The following table collects calculated mean nearest-neighbour distance, linear thermal expansion coefficient at 300 K and shear modulus for 10 crystals of space group P-43m. We obtain them with PBEsol in VASP 6.6.1.

| crystal | mean nearest-neighbour distance (Å) | linear thermal expansion at 300 K (×10⁻⁶/K) | shear modulus (GPa) |
|---|---|---|---|
| GeC7 | 1.65 | 2.15 | 320.98 |
| Al4SbP3 | 2.42 | 3.37 | 40.06 |
| Al4P3N | 2.12 | 3.46 | 54.64 |
| B4Sb3P | 2.11 | 4.33 | 96.28 |
| Ga3BP4 | 2.15 | 4.85 | 64.76 |
| Mg3ZnO4 | 1.97 | 4.88 | 44.16 |
| Mg3ZnTe4 | 2.70 | 4.99 | 13.64 |
| Ga4AsN3 | 2.05 | 5.89 | 72.84 |
| CaMg7Ge4 | 2.78 | 15.67 | 37.59 |
| K5Na3S4 | 3.04 | 29.97 | 8.04 |

- In most cases, a crystal with a larger mean nearest-neighbour distance shows a lower shear modulus.
- B4Sb3P runs against this tendency: its mean nearest-neighbour distance is larger than that of Mg3ZnO4 (2.11 Å against 1.97 Å), yet its shear modulus is higher (96.28 GPa against 44.16 GPa).
- Of all entries, GeC7 has the highest shear modulus, at 320.98 GPa, and K5Na3S4 the lowest shear modulus, at 8.04 GPa.